# The substitution energy and density of states near the Fermi level of aluminium-doped crystals from calculation

Collected below are the substitution energy and density of states near the Fermi level of 10 aluminium-doped crystals, obtained from PBEsol calculations carried out with VASP.

```
crystal,crystal structure,defect,substitution energy (eV),DOS within 0.4 eV of the Fermi level (states/eV per atom)
Ni2PtIrSi4,Pm,"Al-doped, cell of 32 atoms",1.6,0.30
Si6GeC3,Cm,"Al-doped, cell of 30 atoms",1.2,0.16
TiSiGe,Fdd2,"Al-doped, cell of 36 atoms",0.3,0.38
Ti8Si7Ge,Pmmm,"Al-doped, cell of 32 atoms",0.3,0.60
Ga,Cmce,"Al-doped, cell of 32 atoms",0.1,0.22
SiSn,Ama2,"Al-doped, cell of 32 atoms",-0.3,0.40
W2MoSi5Ge,Cm,"Al-doped, cell of 36 atoms",-0.5,0.16
PdPt3Si3Ge,Pm,"Al-doped, cell of 32 atoms",-0.7,0.24
Pt4Si3Ge,Pm,"Al-doped, cell of 32 atoms",-0.8,0.25
FeNi,R-3m,"Al-doped, cell of 32 atoms",-0.9,1.09
```

In this set, knowing the density of states near the Fermi level of a crystal says little about its substitution energy. Each defect is taken as neutral, and its energy is stated for atoms exchanged with the pure elements.